# Calculated band gap on the k-point mesh, formation energy and net spin moment per atom of crystals that contain potassium

For 9 crystals that contain potassium, the table reports band gap on the k-point mesh, formation energy and net spin moment per atom as obtained from calculations with PBE+U. These calculations were carried out in VASP. Zero stands for any gap under 0.1 eV.

| crystal | gap on the k-point mesh (eV) | formation energy (eV/atom) | net moment per atom (μB) |
|---|---|---|---|
| K4CaFe3F12 (R-3m) | 3.3 | -3.005 | 0.200 |
| KMnSnF7 (Cmcm) | 2.7 | -2.958 | 0.000 |
| K2FeCoF7 (Imma) | 2.3 | -2.788 | 0.182 |
| K4MnNi3F12 (R-3m) | 4.2 | -2.744 | 0.050 |
| Cs2KNiF5 (P4/mbm) | 3.2 | -2.555 | 0.222 |
| K4MnCu3F12 (Cmmm) | 0.0 | -2.545 | 0.105 |
| KMn11O17 (R3m) | 0.0 | -1.945 | 1.517 |
| KGdSiS4 (P2_1/m) | 2.4 | -1.698 | 1.000 |
| K2MnSe2O7 (P-42_1m) | 1.9 | -1.615 | 0.000 |

The net spin moment per atom varies without a clear dependence on the formation energy.

The calculations do not establish that all of these crystals can be made. Several exist only as theoretical structures.